## Density and density of states near the Fermi level in a set of crystals that contain arsenic

Here are 8 crystals that contain arsenic. For each one the table gives the density and density of states near the Fermi level. These are calculated values, from LDA runs in SIESTA 5.4.2.

```
crystal   structure  density (g/cm³)  DOS within 0.2 eV of the Fermi level (states/eV per atom)
GePbSbAs        R3m              7.3                                                        0.3
V6AsN2         P312              6.4                                                        0.8
As3Se2S       P-3m1              5.6                                                        0.6
Cd4As2S        P3m1              5.4                                                        0.1
PdAs2S6        C2/m              4.4                                                        0.2
AlBAsN         P3m1              3.9                                                        0.1
AlB3As4        Pmm2              3.9                                                        0.1
Al4AsN3          Cm              3.6                                                        0.1
```

Compare the density with the density of states near the Fermi level. In most cases the crystal whose density is higher also has the higher density of states near the Fermi level. Compare GePbSbAs and V6AsN2. GePbSbAs has the higher density, 7.3 g/cm³ against 6.4 g/cm³. But its density of states near the Fermi level, 0.3 states/eV per atom, is lower than the 0.8 states/eV per atom of V6AsN2. 3 crystals in the table contain aluminium. Their mean density is 3.8 g/cm³. The rest average 5.8 g/cm³.